This entry collects calculated values of the surface energy, band gap and electron affinity for 9 films with (11-20) faces. All calculations were carried out in VASP at the r2SCAN level.

```
crystal          crystal structure    film  surface energy (J/m²)  band gap (eV)  electron affinity (eV)
MgSe(11-20)               wurtzite   4.2 Å                  0.452          3.720                     3.0
MgPbTeSe(11-20)                R3m   4.3 Å                  0.203          2.275                     3.1
MgCdTe2(11-20)                P3m1   9.2 Å                  0.292          2.532                     3.4
GaCuO2(11-20)                 R-3m   7.4 Å                  1.225          0.922                     3.8
CdZnS2(11-20)                  R3m  11.8 Å                  0.417          2.290                     3.9
Al2InBP4(11-20)               P3m1   9.4 Å                  0.407          1.192                     4.0
In2AsP(11-20)                 P3m1   6.3 Å                  0.609          1.423                     4.1
GeTe(11-20)                    R3m  10.4 Å                  0.340          0.777                     4.2
AlGaAsN(11-20)                 R3m   7.1 Å                  0.293          0.760                     4.5
```

Taken as a whole, the data suggest that a larger electron affinity is usually accompanied by a smaller band gap. One departure from this pattern concerns In2AsP(11-20) and GaCuO2(11-20). The electron affinity of In2AsP(11-20) is larger (4.1 eV against 3.8 eV), while its band gap is larger (1.423 eV against 0.922 eV).